Calculated maximum zone-centre phonon frequency without LO shift, bulk modulus and longitudinal speed of sound of crystals that contain tantalum

For each of 8 crystals that contain tantalum the table gives maximum zone-centre phonon frequency without LO shift, bulk modulus and longitudinal speed of sound from MACE-MPA-0 calculations run in MACE 0.3.16.

| crystal | structure | max. phonon at Γ, no LO shift (cm⁻¹) | bulk modulus (GPa) | longitudinal speed of sound (km/s) |
|---|---|---|---|---|
| Ta2NbC3 | Immm | 627.4 | 368 | 7.31 |
| TaNbO4 | Pmmm | 624.1 | 230 | 6.54 |
| HfTaNb5N7 | Cm | 587.0 | 298 | 6.48 |
| TaWSiC | C2/m | 470.9 | 258 | 5.42 |
| La2TaNbO8 | C2 | 763.7 | 112 | 5.08 |
| TaNbSb2 | Imm2 | 210.7 | 148 | 4.92 |
| TaGaO4 | Pmc2_1 | 756.2 | 79 | 4.46 |
| LiTa2AgS6 | Cmmm | 389.6 | 79 | 4.40 |

The 5 crystals that contain niobium have a mean bulk modulus of 231 GPa, the others one of 139 GPa. Sorting by bulk modulus roughly sorts by longitudinal speed of sound as well, with higher longitudinal speeds of sound mostly among crystals of higher bulk modulus. The tendency fails for HfTaNb5N7 compared with TaNbO4. Its bulk modulus is higher (298 GPa against 230 GPa), but its longitudinal speed of sound is lower (6.48 km/s against 6.54 km/s).